Density of states near the Fermi level and work function across films that contain carbon

The table lists density of states near the Fermi level and work function for 16 films that contain carbon, calculated with PBE in VASP. The calculations use structures relaxed with PBEsol.

| crystal | crystal structure | film | DOS within 0.2 eV of the Fermi level (states/eV per atom) | work function (eV) |
|---|---|---|---|---|
| Zr2SeC(11-20) | R-3m | 6.9 Å | 0.53 | 3.42 |
| Ge2SnPb2C(100) | I-4m2 | 6.2 Å | 0.42 | 4.05 |
| Al2CS(11-20) | R3m | 5.1 Å | 0.24 | 3.60 |
| Si2C(110) | Imma | 7.6 Å | 0.20 | 4.54 |
| Zr6BCN2(0001) | – | 10 Å, B at the surface | 0.76 | 4.94 |
| TiTaC2(110) | P4/mmm | 8.8 Å | 0.24 | 3.78 |
| VSiC2(11-20) | R3m | 9.3 Å | 0.44 | 4.45 |
| HfWC(11-20) | P3m1 | 4.6 Å | 0.58 | 3.51 |
| TaC(110) | rock salt | 6.3 Å | 0.35 | 4.18 |
| Si13Ge2C5(11-20) | – | 8 Å, Ge at the surface | 0.27 | 4.41 |
| Zr6CN2O(0001) | – | 10 Å, O at the surface | 0.79 | 4.12 |
| TaSiC2(10-10) | P6_3mc | 13.9 Å | 0.25 | 4.71 |
| HfMoCN(11-20) | P3m1 | 8.9 Å | 0.58 | 4.01 |
| Si2GeSnC2(11-20) | P3m1 | 7.0 Å | 0.42 | 4.68 |
| Ta4W2C3(10-10) | – | 8 Å, W at the surface | 0.62 | 4.04 |
| ZrHf2C3(10-10) | P-3m1 | 11.3 Å | 0.49 | 3.80 |

There is no evident relation between the work function and the density of states near the Fermi level among the crystals listed.